**Films with (100) faces and their calculated work function and density of states near the Fermi level**

Calculated work function and density of states near the Fermi level for 10 films with (100) faces are given in the table. The calculations used PBE as implemented in GPAW.

```
crystal	crystal structure	film	work function (eV)	DOS within 0.2 eV of the Fermi level (states/eV per atom)
RhGe(100)	–	9 Å, Ge at the surface	4.606	0.673
HfWTe8(100)	P422	6.6 Å	4.564	0.732
Ta2Al3Ga3(100)	–	8 Å, Ga at the surface	4.398	0.577
Ti2Ni2SiGe(100)	Pmn2_1	3.7 Å	4.384	0.905
VMo3Si2Ge2(100)	–	10 Å, V at the surface	4.135	0.825
Al3Ag(100)	–	10 Å, Al at the surface	4.051	0.347
Mg3Zn5Cd2(100)	–	8 Å, Cd at the surface	4.027	0.402
LaNiIrAs2(100)	P4/nmm	6.5 Å	3.936	0.732
AlCu(100)	C2/m	18.9 Å	3.929	0.254
SrCa5(100)	C2/m	13.0 Å	2.893	1.491
```

The density of states near the Fermi level and the work function vary largely independently of each other in these data. AlCu(100) shows the lowest density of states near the Fermi level (0.254 states/eV per atom), and SrCa5(100) the highest (1.491 states/eV per atom).